# Density of states at the Fermi level, surface energy, mean nearest-neighbour distance and work function of films with (100) faces, computed values

All density of states at the Fermi level, surface energy, mean nearest-neighbour distance and work function values for the 8 films with (100) faces below were calculated in the unnamed plane-wave code at the PBE level.

| crystal | crystal structure | film | DOS at the Fermi level (states/eV per atom) | surface energy (J/m²) | mean nearest-neighbour distance (Å) | work function (eV) |
|---|---|---|---|---|---|---|
| TiWO4(100) | P-42_1m | 9.6 Å | 0.37 | 0.8 | 1.899 | 5.0 |
| AlNi2As(100) | Pmn2_1 | 10.6 Å | 0.50 | 1.4 | 2.353 | 4.7 |
| NiRuGe2(100) | P2_1 | 9.5 Å | 0.60 | 1.4 | 2.431 | 4.4 |
| Ti2NiSn(100) | Ama2 | 9.1 Å | 1.07 | 1.2 | 2.562 | 4.2 |
| Cu5Pt(100) | C2/m | 12.9 Å | 0.36 | 1.3 | 2.589 | 4.9 |
| Al2GaPtRu2(100) | Cmmm | 10.6 Å | 0.43 | 1.9 | 2.591 | 4.8 |
| LuZrAu4(100) | C2/m | 4.4 Å | 0.83 | 1.2 | 2.922 | 4.7 |
| InSb(100) | I-4m2 | 14.9 Å | 0.53 | 0.3 | 3.046 | 4.3 |

The density of states at the Fermi level ranges from 0.36 states/eV per atom for Cu5Pt(100) up to 1.07 states/eV per atom for Ti2NiSn(100). In general, a larger work function goes along with a lower density of states at the Fermi level in this set. The tendency does not hold for every pair. LuZrAu4(100) has the larger work function (4.7 eV against 4.3 eV for InSb(100)), yet its density of states at the Fermi level of 0.83 states/eV per atom is higher than that of InSb(100), at 0.53 states/eV per atom. Taken separately, the 3 crystals that contain nickel average 0.72 states/eV per atom in density of states at the Fermi level, and the rest average 0.50 states/eV per atom.